## Volume per atom, density and formation energy across a set of crystals that contain tellurium

Using MACE at the MACE-MPA-0+D3(BJ) level, we computed the volume per atom, density and formation energy of 9 crystals that contain tellurium. The table collects these results. Unlike the other values, the mean atomic mass needs no calculation beyond the formula.

| crystal | structure | volume per atom (Å³) | mean atomic mass (u) | density (g/cm³) | formation energy (eV/atom) |
|---|---|---|---|---|---|
| W4Te3Se5 | Cm | 22.30 | 126.1 | 9.390 | −0.4004 |
| InBi4SbTe9 | Cm | 32.90 | 148.1 | 7.474 | −0.2341 |
| Bi4TeSe4O | Cm | 28.83 | 129.5 | 7.462 | −0.5089 |
| Te3SeO12 | P-1 | 11.60 | 40.9 | 5.849 | −0.8743 |
| Zn3BeCd4Te8 | Pm | 30.82 | 104.7 | 5.642 | −0.3256 |
| Al2HgTe4 | I-4 | 32.17 | 109.3 | 5.641 | −0.3181 |
| Sc2Te3 | R-3m | 28.20 | 94.5 | 5.568 | −1.1677 |
| Mg3TeO6 | R-3 | 11.07 | 29.7 | 4.447 | −2.3900 |
| Mg6TeSeO12 | R-3 | 10.75 | 27.2 | 4.203 | −2.2814 |

Compare the formation energy with the volume per atom: where one is higher, the other is usually larger too. A counterexample is found in W4Te3Se5 and Bi4TeSe4O: −0.4004 eV/atom against −0.5089 eV/atom in formation energy, so W4Te3Se5 has the higher formation energy, but 22.30 Å³ against 28.83 Å³ in volume per atom, so its volume per atom is smaller.

Of the crystals in the table, InBi4SbTe9 has the highest formation energy, −0.2341 eV/atom, and Mg3TeO6 has the lowest, −2.3900 eV/atom. Averaged over the 4 crystals that contain oxygen, the formation energy is −1.5137 eV/atom. For the remaining crystals the average is −0.4892 eV/atom.